Table of volume per atom and density for crystals that contain oxygen

We calculated the volume per atom and density of 12 crystals that contain oxygen with MACE-MPA-0, using MACE, and collected the results in this table. No calculation is needed for the mean atomic mass, since the formula fixes it.

```
crystal	volume per atom (Å³)	density (g/cm³)	mean atomic mass (u)
La4MgS6O (P6_3mc)	22.4	4.88	66
NaNdSO (P4/nmm)	19.1	4.68	54
SnPbO2 (R3m)	19.0	7.81	89
GeO2 (Fddd)	16.9	3.43	35
Sr2LaHfO6 (Fm-3m)	16.8	5.82	59
BaSrZr2O6 (R3m)	15.1	5.52	50
BaSnP2O8 (C2/m)	14.9	4.14	37
Mg2InPO2 (I4/mmm)	14.6	4.28	38
Ba3ZrTi2O9 (Cmmm)	13.9	5.93	50
LaSc2SbO6 (R32)	13.4	5.52	45
BaGeH2O4 (I-42d)	13.2	4.33	34
ZrHf2GeO8 (C2/m)	10.8	8.34	54
```

Among these, ZrHf2GeO8 has the highest density (8.34 g/cm³) and GeO2 has the lowest density (3.43 g/cm³). On the whole, a higher mean atomic mass goes along with a higher density in this table. Not every pair fits. The mean atomic mass of La4MgS6O is higher than that of Ba3ZrTi2O9 (66 u against 50 u), and still the density of La4MgS6O is lower (4.88 g/cm³ against 5.93 g/cm³). Even with heavier atoms, La4MgS6O ends up less dense than Ba3ZrTi2O9. Each atom of La4MgS6O takes up 22.4 Å³, while each atom of Ba3ZrTi2O9 takes up 13.9 Å³. Density is mean atomic mass divided by volume per atom, and the gap in volume is the larger effect. On average, the density is 6.60 g/cm³ for the 3 crystals that contain zirconium and 4.99 g/cm³ for the rest.